## Crystals with the zinc-blende structure: density and volume per atom

PBE calculations performed in the unnamed plane-wave code provide the density and volume per atom of the 9 crystals with the zinc-blende structure collected here. No calculation is needed for the mean atomic mass, which follows from the composition given by the formula.

| crystal | mean atomic mass (u) | density (g/cm³) | volume per atom (Å³) |
|---|---|---|---|
| NaH | 12.00 | 1.1 | 17.8 |
| MgF | 21.65 | 2.2 | 16.2 |
| GaF | 44.36 | 3.2 | 23.1 |
| AgS | 69.97 | 5.0 | 23.1 |
| CdS | 72.23 | 4.6 | 26.0 |
| MoSn | 107.33 | 6.1 | 29.3 |
| InSb | 118.29 | 5.4 | 36.5 |
| TaSb | 151.35 | 8.1 | 31.0 |
| TaBi | 194.96 | 9.6 | 33.7 |

A higher density is, for most entries, accompanied by a higher mean atomic mass. One exception concerns AgS and CdS. The density is higher for AgS (5.0 g/cm³) than for CdS (4.6 g/cm³), whereas the mean atomic mass is lower for AgS (69.97 u) than for CdS (72.23 u). Although the atoms of CdS are heavier, it is the less dense of the two, because they take up more room: a volume per atom of 26.0 Å³ against 23.1 Å³ for AgS. Since density is the mean atomic mass divided by the volume per atom, this accounts for the difference entirely. Among these crystals, TaBi has the highest density (9.6 g/cm³) and NaH the lowest density (1.1 g/cm³).